Calculations with rev-vdW-DF2 in Quantum ESPRESSO supplied the volume per atom, formation energy and minimum direct gap for the 9 crystals of space group P3m1 that contain sulfur listed here. The mean atomic mass is included for reference. It depends only on the formula and not on any calculation.

| crystal | volume per atom (Å³) | mean atomic mass (u) | formation energy (eV/atom) | minimum direct gap (eV) |
|---|---|---|---|---|
| BePbS2 | 21.5 | 70.1 | -0.657 | 1.48 |
| Hf5Se7S3 | 24.1 | 102.8 | -1.462 | 1.14 |
| HfPtSe2S2 | 21.9 | 99.3 | -0.985 | 1.04 |
| W4Te2Se3S3 | 20.7 | 110.3 | -0.522 | 0.86 |
| ZrSnSe2S2 | 24.3 | 72.0 | -0.976 | 0.85 |
| W2TeSe2S | 21.0 | 114.2 | -0.480 | 0.81 |
| W4TeSe5S2 | 20.5 | 110.2 | -0.560 | 0.45 |
| TiSn3Se5S3 | 24.2 | 74.6 | -0.586 | 0.37 |
| TiSn2Se3S3 | 23.3 | 68.7 | -0.675 | 0.33 |

The spread in volume per atom is bounded by W4TeSe5S2, at 20.5 Å³, and ZrSnSe2S2, at 24.3 Å³. Broadly speaking, formation energy and volume per atom move in opposite directions in this table.

One departure from the rule concerns TiSn3Se5S3 and HfPtSe2S2. Although TiSn3Se5S3 has the higher formation energy (-0.586 eV/atom, compared with -0.985 eV/atom), its volume per atom of 24.2 Å³ is larger than the 21.9 Å³ of HfPtSe2S2. The comparison of ZrSnSe2S2 with Hf5Se7S3 yields a further exception. Here ZrSnSe2S2 shows the higher formation energy, -0.976 eV/atom against -1.462 eV/atom for Hf5Se7S3, and still its volume per atom is larger, namely 24.3 Å³ rather than 24.1 Å³. For the 3 members of the table that contain tellurium, the mean volume per atom comes to 20.7 Å³. The other crystals reach a mean of 23.2 Å³.